The table below lists density and volume per atom for 13 crystals that contain zinc, all calculated with PET-OMat-S in UPET 0.3.1.

| crystal | structure | density (g/cm³) | volume per atom (Å³) |
|---|---|---|---|
| Mg3Zn2CdTe6 | P3m1 | 4.511 | 33.184 |
| ZnSnTe2 | P-3m1 | 6.454 | 28.258 |
| Mg2ZnHgSe4 | Cm | 4.846 | 27.005 |
| MgZn3Sn2Se3S3 | P31m | 4.185 | 26.153 |
| Zn5TeSe2S2 | R3m | 4.807 | 23.373 |
| MgZn2 | cubic Laves | 5.132 | 16.724 |
| ZnCdO2 | P-6m2 | 6.133 | 14.201 |
| MgZn2CdO4 | Pm | 5.126 | 13.422 |
| KNbZnWO6 | F-43m | 6.113 | 12.963 |
| MgZn3O4 | Cm | 4.777 | 12.358 |
| ZnGa2In2CuO8 | Pm | 6.135 | 12.103 |
| Ti2MnZnO6 | R3 | 4.718 | 10.982 |
| MgZnO2 | P4/mmm | 5.081 | 9.943 |

The density is highest for ZnSnTe2, at 6.454 g/cm³, and lowest for MgZn3Sn2Se3S3, at 4.185 g/cm³. Knowing the volume per atom of a crystal here tells you little about its density.

Density is the mean atomic mass divided by the volume per atom. With mass in u and volume in Å³, multiply by 1.6605 to get g/cm³. Averaged over the 7 crystals that contain magnesium, the density is 4.808 g/cm³. The others average 5.727 g/cm³.